Table of band gaps for crystals that contain aluminium

This page collects the band gaps of 8 crystals that contain aluminium, as calculated with DD-r2SCANH in VASP. Structures were not relaxed in these runs but taken from a prior relaxation with r2SCAN. No calculation is needed for the mean atomic mass, which is fixed by the chemical formula.

```
crystal                band gap (eV)  mean atomic mass (u)
Al2CO (I-42d)                  3.378                  20.5
Mg2AlCuTe4 (I-42m)             2.728                  81.2
Al2In3P5 (R3m)                 2.057                  55.3
AlGaInAs3 (Imm2)               1.396                  72.7
AlGa2InP4 (P-42m)              2.270                  50.6
AlGaInSb3 (Imm2)               0.891                  96.1
Sc2AlIn2N5 (R3m)               2.145                  41.7
TaAlPt (half-Heusler)          1.012                 134.3
```

- The mean atomic mass and the band gap run roughly against each other in this table, in that a higher mean atomic mass usually comes with a smaller band gap.
- Comparing Mg2AlCuTe4 and Al2In3P5 shows an exception. The mean atomic mass is higher for Mg2AlCuTe4 (81.2 u) than for Al2In3P5 (55.3 u). The band gap, however, is larger for Mg2AlCuTe4 (2.728 eV) than for Al2In3P5 (2.057 eV).
- In this set, AlGaInSb3 has the smallest band gap, at 0.891 eV, and Al2CO the largest band gap, at 3.378 eV.
- Taking only the 3 crystals that contain gallium, the mean band gap is 1.519 eV. For the others it is 2.264 eV.

Bear in mind that such calculations cannot tell us whether each of these crystals can be made, and some exist only on paper.